Calculated ionisation energy and electron affinity of sheets that contain molybdenum

This table contains 9 sheets that contain molybdenum. Their ionisation energy and electron affinity were computed in PySCF with LDA. Before the values were calculated, the structures were relaxed with PBE+D3(BJ).

```
crystal,form,ionisation energy (eV),electron affinity (eV)
Mo2TeS3,2 layers,5.910,4.925
MoSeS,4 layers,4.715,4.057
MoTeSe,single layer,5.166,3.979
MoTeS,2 layers,5.082,4.179
WMoTe4,single layer,4.924,3.772
MoSe2,4 layers,5.095,4.270
WMoSe4,2 layers,5.051,3.958
WMoS4,3 layers,5.258,4.257
Mo2SeS3,single layer,5.829,4.094
```

Where the electron affinity is larger, the ionisation energy is mostly higher too. One exception is given by MoSe2, whose electron affinity (4.270 eV) is larger than that of Mo2SeS3 (4.094 eV) while its ionisation energy (5.095 eV) is lower than that of Mo2SeS3 (5.829 eV). Averaged over the 5 crystals that contain sulfur, the electron affinity is 4.302 eV, while the remaining crystals average 3.995 eV. The electron affinity of MoSeS, 4.057 eV, is close to that of Mo2SeS3, 4.094 eV. The ionisation energy, however, is 4.715 eV for MoSeS and 5.829 eV for Mo2SeS3.